The band gaps of 10 crystals that contain titanium, calculated at the B3LYP level with VASP, are listed in the table. The crystal structures were not relaxed in these calculations but taken from a prior relaxation with r2SCAN. The values of the mean atomic mass are derived from the composition alone and are not results of the calculations.

| crystal | structure | mean atomic mass (u) | band gap (eV) |
|---|---|---|---|
| Ba2TiSnO6 | P4/mmm | 53.72 | 4.39 |
| Zr2HfTiO8 | I-42m | 44.73 | 5.39 |
| Ti3VO8 | Cm | 26.88 | 2.95 |
| TiSnO4 | P312 | 38.43 | 5.29 |
| BaHfTi2O7 | Imma | 47.60 | 4.36 |
| TiGeO4 | P312 | 30.75 | 5.94 |
| BaSrTi2O6 | P4/mmm | 41.67 | 3.55 |
| Ba4Ti3O10 | Cmce | 50.17 | 3.64 |
| BaTiSO2 | P4/mmm | 49.85 | 1.85 |
| PbTiO3 | cubic perovskite | 60.61 | 3.09 |

The band gaps are not ordered in any evident manner by the mean atomic masses. Among the crystals listed, TiGeO4 exhibits the largest band gap, at 5.94 eV, while BaTiSO2 exhibits the smallest, at 1.85 eV.